Below are 11 films that contain beryllium with their mean nearest-neighbour distance and band gap. The values come from PBEsol calculations in GPAW.

| crystal | crystal structure | film | mean nearest-neighbour distance (Å) | band gap (eV) |
|---|---|---|---|---|
| BeS(10-10) | wurtzite | 14.8 Å | 2.0621 | 3.33 |
| Zn2BeS3(11-20) | P3m1 | 7.3 Å | 2.1620 | 2.98 |
| Be3Ni(100) | I4/mmm | 6.3 Å | 2.1659 | 0.00 |
| Zn2BeSeS2(010) | Imm2 | 16.7 Å | 2.1862 | 2.58 |
| BeGeAsP(11-20) | R3m | 5.6 Å | 2.2197 | 0.00 |
| LiBeAs(100) | P4/nmm | 3.7 Å | 2.2926 | 1.42 |
| BeCoNiGe(110) | F-43m | 7.7 Å | 2.2971 | 0.00 |
| Be2GaCo4Ge(11-20) | R-3m | 5.8 Å | 2.3059 | 0.00 |
| ZrBeSi(11-20) | P6_3/mmc | 5.6 Å | 2.3563 | 0.00 |
| LiBeCuIr(110) | F-43m | 3.9 Å | 2.3686 | 0.00 |
| Ti3Be2Ga(10-10) | P-3m1 | 14.6 Å | 2.4598 | 0.00 |

Crystals with a larger mean nearest-neighbour distance mostly have a smaller band gap. LiBeAs(100) and Be3Ni(100) go against this: LiBeAs(100) has the larger mean nearest-neighbour distance (2.2926 Å against 2.1659 Å), yet its band gap is larger (1.42 eV against 0.00 eV). Ti3Be2Ga(10-10) has the largest mean nearest-neighbour distance in the table (2.4598 Å) and BeS(10-10) the smallest (2.0621 Å). The mean nearest-neighbour distance hardly differs between LiBeAs(100) and Be2GaCo4Ge(11-20) (2.2926 Å, 2.3059 Å), while the band gap does: 1.42 eV against 0.00 eV.